**Results for platinum-doped crystals: distance to the site's neighbours, gap between filled and empty levels and change in volume per atom**

Below are distance to the site's neighbours, gap between filled and empty levels and change in volume per atom for 8 platinum-doped crystals. All numbers come from our own r2SCAN+D3(BJ) calculations in the unnamed plane-wave code.

\begin{tabular}{lrrrrr}
\hline
crystal & crystal structure & defect & mean distance to neighbours (Å) & gap between filled and empty levels (eV) & change in volume (\%) \\
\hline
ZnSnP2 & I-42d & Pt-doped, cell of 40 atoms & 2.313 & 0.000 & -1.6 \\
VAg3Te4 & P-43m & Pt-doped, cell of 32 atoms & 2.585 & 0.000 & -1.6 \\
Cu2ZnSnSe4 & I-4 & Pt-doped, cell of 40 atoms & 2.440 & 0.000 & -1.5 \\
CuSbS2 & Pnma & Pt-doped, cell of 32 atoms & 2.466 & 0.000 & 1.6 \\
GaN & wurtzite & Pt-doped, cell of 36 atoms & 2.104 & 0.831 & 1.5 \\
NiO2 & CdI2 type & Pt-doped, cell of 27 atoms & 1.980 & 1.083 & 2.7 \\
SnS2 & CdI2 type & Pt-doped, cell of 27 atoms & 2.398 & 1.874 & -1.4 \\
ZrO2 & P4\_2/nmc & Pt-doped, cell of 48 atoms & 2.009 & 2.711 & 1.0 \\
\hline
\end{tabular}

We see a general tendency for a larger gap between filled and empty levels to go with a smaller distance to the site's neighbours. Pt-doped SnS2 and Pt-doped GaN do not fit the tendency. With the larger gap between filled and empty levels (1.874 eV against 0.831 eV), Pt-doped SnS2 still has the larger distance to the site's neighbours (2.398 Å against 2.104 Å).